The distance to the site's neighbours, maximum atomic spin moment and maximum gap near the Fermi level of 7 point defects in crystals that contain nitrogen are listed in the table below. All values were calculated with PBEsol in the unnamed code.

| crystal | crystal structure | defect | mean distance to neighbours (Å) | max. spin moment of an atom (μB) | max. gap near the Fermi level (eV) |
|---|---|---|---|---|---|
| ScAlIn3N5 | R3m | C-doped, cell of 30 atoms | 2.14 | 0.309 | 0.5 |
| Ge3N4 | P6_3/m | 8.33% Ag | 2.07 | 0.160 | 1.1 |
| Al2InN3 | Cm | C-doped, cell of 36 atoms | 2.01 | 0.286 | 0.9 |
| AlN | wurtzite | 6.25% C | 1.96 | 0.324 | 3.4 |
| GaN | zinc blende | Ni-doped, cell of 32 atoms | 1.94 | 1.586 | 0.6 |
| SiGe5N8 | I-4 | C-doped, cell of 28 atoms | 1.89 | 0.397 | 1.0 |
| Si3N4 | P6_3/m | C-doped, cell of 42 atoms | 1.81 | 0.364 | 2.8 |

Values of the distance to the site's neighbours range from 1.81 Å for C-doped Si3N4 to 2.14 Å for C-doped ScAlIn3N5. In most cases, the distance to the site's neighbours is smaller where the maximum atomic spin moment is larger. One deviation is seen for Ni-doped GaN compared with C-doped Si3N4: the maximum atomic spin moment is larger for Ni-doped GaN (1.586 μB) than for C-doped Si3N4 (0.364 μB), whereas the distance to the site's neighbours of Ni-doped GaN (1.94 Å) is larger than that of C-doped Si3N4 (1.81 Å). For the remaining crystals the mean distance to the site's neighbours is 1.93 Å, whereas for the 3 crystals that contain aluminium it is 2.04 Å.